Each row of the table is one of 13 point defects in crystals that contain silicon, and the columns give its change in volume per atom, substitution energy, density of states near the Fermi level and distance to the site's neighbours. The numbers were calculated in VASP with PBE.

```
crystal    crystal structure                      defect  change in volume (%)  substitution energy (eV)  DOS within 0.4 eV of the Fermi level (states/eV per atom)  mean distance to neighbours (Å)
TiTa2WSi4               Pmm2  Nb-doped, cell of 32 atoms                   0.1                      -0.2                                                        0.5                           2.8131
W3Si5Ge                 Imm2  Ga-doped, cell of 27 atoms                   0.7                       0.5                                                        0.2                           2.6720
NiSi2               fluorite  Au-doped, cell of 24 atoms                   4.8                       2.4                                                        0.3                           2.5312
Si4GeC3                P-43m  As-doped, cell of 32 atoms                  -0.6                      -1.3                                                        0.1                           2.2558
Si3Ge                    R-3  Sb-doped, cell of 32 atoms                   1.6                       0.5                                                        0.2                           2.6555
TaAlSiC                  R3m  Sb-doped, cell of 28 atoms                   2.3                       0.6                                                        0.3                           3.0081
Si3GeC2               Cmc2_1  As-doped, cell of 24 atoms                   7.1                       1.7                                                        0.2                           2.3367
CoNi3Si8               Pm-3m  Bi-doped, cell of 24 atoms                   6.2                       3.1                                                        0.3                           2.5263
WSi2                  I4/mmm  Hf-doped, cell of 27 atoms                   1.8                       0.2                                                        0.2                           2.6818
TiSi2                   Cmcm   W-doped, cell of 30 atoms                  -0.3                       1.9                                                        0.3                           2.6808
LaSi2               I4_1/amd  Lu-doped, cell of 30 atoms                  -1.5                       0.9                                                        0.5                           3.1757
TiSi                    Pnma  Bi-doped, cell of 32 atoms                   3.1                       3.3                                                        0.5                           2.7596
PdRuSi4                 R-3m  In-doped, cell of 24 atoms                   2.9                       1.0                                                        0.4                           2.7980
```

The largest distance to the site's neighbours here is that of Lu-doped LaSi2, 3.1757 Å, and the smallest is that of As-doped Si4GeC3, 2.2558 Å. As a rule, the density of states near the Fermi level is higher where the distance to the site's neighbours is larger. This is a tendency, not a strict law. Hf-doped WSi2 and Au-doped NiSi2 are an example where the tendency fails: the distance to the site's neighbours of Hf-doped WSi2 is larger (2.6818 Å against 2.5312 Å), and still its density of states near the Fermi level, 0.2 states/eV per atom, is lower than the 0.3 states/eV per atom found for Au-doped NiSi2. The same happens for Ga-doped W3Si5Ge and Bi-doped CoNi3Si8. Although Ga-doped W3Si5Ge has a larger distance to the site's neighbours (2.6720 Å, against 2.5263 Å for Bi-doped CoNi3Si8), its density of states near the Fermi level is lower, at 0.2 states/eV per atom compared with 0.3 states/eV per atom. The defects are neutral. Their energies are given for atoms exchanged with the pure elements.